The table below lists the maximum zone-centre phonon frequency without LO shift, density and shear modulus of 13 crystals of space group Pmm2, all calculated with PET-MAD-S 1.6 in UPET.

| crystal | max. phonon at Γ, no LO shift (cm⁻¹) | density (g/cm³) | shear modulus (GPa) |
|---|---|---|---|
| HfNbN2 | 616 | 11.0 | 195.3 |
| Ti3Mo5N8 | 579 | 7.7 | 171.5 |
| VWSiC | 682 | 9.1 | 110.9 |
| Si3GeSnC3 | 802 | 4.8 | 94.1 |
| Si5Ge2C5 | 879 | 3.9 | 91.1 |
| Si5Ge8Sn3 | 387 | 4.7 | 38.3 |
| InCu6Bi | 208 | 9.8 | 31.6 |
| GaIn3SbP3 | 332 | 5.0 | 31.1 |
| GaTlAsP | 306 | 6.3 | 31.0 |
| Zn3Pt3Sn2 | 245 | 12.4 | 25.7 |
| AlGa3In2Sb6 | 316 | 5.3 | 25.2 |
| GaIn3Sb4 | 201 | 5.6 | 22.6 |
| MgPbTeSe | 262 | 5.9 | 17.4 |

At the top of the range for shear modulus stood HfNbN2 with 195.3 GPa, and at the bottom stood MgPbTeSe with 17.4 GPa. The table showed a tendency for the shear modulus to be higher in crystals whose maximum zone-centre phonon frequency without LO shift was higher. AlGa3In2Sb6 and InCu6Bi were one exception. Although AlGa3In2Sb6 had the higher maximum zone-centre phonon frequency without LO shift (316 cm⁻¹, against 208 cm⁻¹ for InCu6Bi), its shear modulus of 25.2 GPa was lower than the 31.6 GPa of InCu6Bi. Si5Ge2C5 and HfNbN2 also went against the trend. Si5Ge2C5 had the higher maximum zone-centre phonon frequency without LO shift of the two (879 cm⁻¹ against 616 cm⁻¹), but its shear modulus was lower, at 91.1 GPa against 195.3 GPa for HfNbN2. Averaged over the 4 crystals that contain gallium, the shear modulus was 27.5 GPa, against 86.2 GPa for the rest.